Calculated values of density of states near the Fermi level, work function and mean nearest-neighbour distance for films with (101) faces

This table gives the density of states near the Fermi level, work function and mean nearest-neighbour distance of 9 films with (101) faces. All values were calculated with r2SCAN using the unnamed plane-wave code.

```
crystal           crystal structure                     film  DOS within 0.2 eV of the Fermi level (states/eV per atom)  work function (eV)  mean nearest-neighbour distance (Å)
Th2Al(101)                        –   9 Å, Al at the surface                                                        1.1                3.18                                 3.05
Th4AlIn(101)                      –   9 Å, In at the surface                                                        1.1                3.28                                 3.09
V8Au(101)                    I4/mmm                   11.6 Å                                                        1.2                3.73                                 2.46
V8Pt(101)                    I4/mmm                    8.6 Å                                                        1.1                3.75                                 2.46
V5S4(101)                      I4/m                    8.8 Å                                                        0.7                3.79                                 2.31
Hf13Ti2Si10(101)                  –   8 Å, Ti at the surface                                                        0.8                3.90                                 2.59
Ti5Al2Sb8(101)                    –  11 Å, Al at the surface                                                        0.5                4.07                                 2.77
NiPdSn4(101)                 P4/mmm                   14.6 Å                                                        0.4                4.31                                 2.69
CoSn2(101)                   I4/mcm                   10.2 Å                                                        0.7                4.38                                 2.61
```

I obtain the largest work function for CoSn2(101), with 4.38 eV, and the smallest for Th2Al(101), with 3.18 eV. Crystals with a larger work function tend to have a lower density of states near the Fermi level, although the trend is not without exceptions.

For V8Au(101) and Th2Al(101), the trend is reversed: V8Au(101) has the larger work function of the two (3.73 eV and 3.18 eV), but the density of states near the Fermi level of V8Au(101) (1.2 states/eV per atom) is higher than that of Th2Al(101) (1.1 states/eV per atom). The work function of V8Pt(101) (3.75 eV) is close to that of V5S4(101) (3.79 eV), whereas the density of states near the Fermi level is 1.1 states/eV per atom for V8Pt(101) and 0.7 states/eV per atom for V5S4(101).